The table below covers 7 films with (111) faces. For each one it gives the surface energy and mean nearest-neighbour distance as I computed them with PET-OMat-S in UPET 0.3.1.

```
crystal     crystal structure    film  surface energy (J/m²)  mean nearest-neighbour distance (Å)
Pd(111)                   fcc  17.9 Å                  1.267                                 2.78
Fe(111)                   bcc   9.0 Å                  2.766                                 2.39
HfRh3(111)         Cu3Au type   9.0 Å                  1.935                                 2.70
SrF2(111)            fluorite  16.9 Å                  0.357                                 2.53
NiSi2(111)           fluorite   6.2 Å                  1.143                                 2.33
Mg2Ge(111)       antifluorite   3.7 Å                  0.572                                 2.73
Mn3Ge(111)         Cu3Au type   4.1 Å                  1.656                                 2.53
```

The surface energy tells you little about the mean nearest-neighbour distance in this table. I don't see a consistent pattern.